Band gap, density and volume per atom calculated for crystals that contain phosphorus

For 14 crystals that contain phosphorus, we calculated the band gap, density and volume per atom with PBE, using CP2K 2026.2. The results are collected in the table below. Unlike the other columns, the mean atomic mass is fixed by the formula and was not calculated.

| crystal | structure | band gap (eV) | density (g/cm³) | volume per atom (Å³) | mean atomic mass (u) |
|---|---|---|---|---|---|
| Al5GaP5N | Cm | 0.9 | 2.729 | 18.936 | 31.13 |
| NbP | I4_1md | 0.0 | 6.372 | 16.142 | 61.94 |
| Al3Sb3As4P2 | Cm | 0.2 | 4.471 | 25.003 | 67.32 |
| GaIn3AsP3 | Pmm2 | 0.2 | 4.666 | 25.893 | 72.75 |
| Al3In3Sb2As2P2 | Cm | 0.3 | 4.450 | 27.387 | 73.39 |
| AlPO4 | P6_3mc | 5.3 | 1.885 | 17.907 | 20.33 |
| LaPO4 | I4_1/amd | 5.4 | 4.564 | 14.182 | 38.98 |
| Li2MgPbAsPO8 | P3 | 4.0 | 4.783 | 11.885 | 34.23 |
| In3SbAsP | Cm | 0.0 | 5.126 | 30.886 | 95.35 |
| AlTlAsP | Pmn2_1 | 0.0 | 5.421 | 25.825 | 84.31 |
| Al3AsP2 | Cm | 1.9 | 2.768 | 21.776 | 36.30 |
| Al8Sb4AsP3 | I-4m2 | 0.7 | 3.518 | 25.688 | 54.42 |
| AlGa2As2P | Imm2 | 1.0 | 4.214 | 22.805 | 57.87 |
| Hf5P4C | I4/m | 0.0 | 10.121 | 16.872 | 102.84 |

- A mean band gap of 4.9 eV is found for the 3 crystals that contain oxygen, compared with 0.5 eV for the rest.
- As a rule, though not without exceptions, the crystals with the higher mean atomic masses show the smaller band gaps.
- Al3In3Sb2As2P2 runs against this trend. Its mean atomic mass is higher than that of NbP (73.39 u against 61.94 u), yet its band gap is larger (0.3 eV against 0.0 eV).

The calculations say nothing about whether all of these crystals can be made, and several of them exist so far only on paper.